The table below lists the volume per atom and density of 15 crystals of space group P4/nmm. All values were calculated with r2SCAN in VASP.

<table>
<tr><th>crystal</th><th>volume per atom (Å³)</th><th>density (g/cm³)</th></tr>
<tr><td>CsMnBi</td><td>36.6</td><td>6.01</td></tr>
<tr><td>SnPbSe2</td><td>28.2</td><td>7.11</td></tr>
<tr><td>SrMnSbF</td><td>22.2</td><td>5.31</td></tr>
<tr><td>BaAlGeF</td><td>22.0</td><td>4.82</td></tr>
<tr><td>NaMgP</td><td>21.1</td><td>2.05</td></tr>
<tr><td>MgAu</td><td>18.3</td><td>10.03</td></tr>
<tr><td>ThSO</td><td>17.8</td><td>8.69</td></tr>
<tr><td>LaFeAsO</td><td>17.2</td><td>6.90</td></tr>
<tr><td>KLaHfO4</td><td>15.6</td><td>6.38</td></tr>
<tr><td>ZrCuSiP</td><td>15.2</td><td>5.83</td></tr>
<tr><td>MgSnO2</td><td>14.9</td><td>4.89</td></tr>
<tr><td>AlCoGe</td><td>14.6</td><td>6.03</td></tr>
<tr><td>ZrSO</td><td>13.8</td><td>5.59</td></tr>
<tr><td>TaCrN</td><td>11.0</td><td>12.37</td></tr>
<tr><td>Al2GaN3</td><td>8.6</td><td>5.31</td></tr>
</table>

Of all entries, CsMnBi shows the largest volume per atom, at 36.6 Å³, while Al2GaN3 shows the smallest volume per atom, at 8.6 Å³. For these crystals, the volume per atom and the density appear to vary independently of each other. The density is set by the mean atomic mass and the volume per atom: their ratio, in u per Å³, multiplied by 1.6605 gives g/cm³.